The table below holds the density of states near the Fermi level and work function of 10 films with (101) faces. All values were calculated with r2SCAN in VASP.

| crystal | crystal structure | film | DOS within 0.2 eV of the Fermi level (states/eV per atom) | work function (eV) |
|---|---|---|---|---|
| NiIrSn4(101) | P4/mmm | 14.5 Å | 0.3 | 4.38 |
| TiNiSi4(101) | P4/mmm | 6.3 Å | 0.3 | 5.00 |
| IrO2(101) | rutile | 5.2 Å | 0.5 | 5.37 |
| Ni2B(101) | I4/mcm | 8.0 Å | 0.6 | 4.86 |
| TiSb2(101) | I4/mcm | 8.7 Å | 0.6 | 4.19 |
| LaNi2As2(101) | I4/mmm | 11.4 Å | 0.7 | 4.58 |
| Ti2Pd(101) | I4/mmm | 14.7 Å | 0.9 | 3.24 |
| Ti5AlSb2(101) | I4/mcm | 9.2 Å | 1.1 | 3.86 |
| Th2Ag(101) | I4/mcm | 4.5 Å | 1.1 | 3.23 |
| Th2Cu(101) | I4/mcm | 6.7 Å | 1.3 | 3.18 |

The work function ranges from 3.18 eV for Th2Cu(101) to 5.37 eV for IrO2(101). As a tendency, crystals whose work function is larger have a lower density of states near the Fermi level.

The tendency does not hold for Ni2B(101) and NiIrSn4(101): the work function of Ni2B(101) is larger (4.86 eV against 4.38 eV), but its density of states near the Fermi level, 0.6 states/eV per atom, is higher than that of NiIrSn4(101), 0.3 states/eV per atom. Averaged over the 4 crystals that contain nickel, the work function is 4.71 eV, against 3.85 eV for the rest.